Calculations with PBE in VASP gave the work function, mean nearest-neighbour distance and density of states near the Fermi level of the 10 single layers that contain tellurium shown below.

| crystal | work function (eV) | mean nearest-neighbour distance (Å) | DOS within 0.2 eV of the Fermi level (states/eV per atom) |
|---|---|---|---|
| SbTe2 | 5.116 | 3.01 | 0.8 |
| SnTe2 | 5.163 | 2.98 | 0.5 |
| ZrTe2 | 4.868 | 2.92 | 0.3 |
| HfSnTe4 | 5.253 | 2.91 | 0.3 |
| Sn4Te7S | 5.024 | 2.90 | 0.4 |
| Zr2HfPtTe8 | 4.718 | 2.82 | 0.3 |
| HfWTe4 | 5.033 | 2.80 | 0.7 |
| TiMoTe4 | 5.060 | 2.76 | 0.7 |
| PtWTe4 | 4.168 | 2.74 | 0.8 |
| W4Te7S | 4.348 | 2.70 | 0.2 |

At the two ends of the range in mean nearest-neighbour distance stand SbTe2, with 3.01 Å, and W4Te7S, with 2.70 Å. The mean nearest-neighbour distance and the work function broadly increase together across the table. An exception is ZrTe2. With a larger mean nearest-neighbour distance than TiMoTe4 (2.92 Å and 2.76 Å), it has the smaller work function (4.868 eV and 5.060 eV). A further exception is SbTe2, which has a larger mean nearest-neighbour distance than HfSnTe4 (3.01 Å against 2.91 Å), yet its work function is smaller: 5.116 eV against 5.253 eV.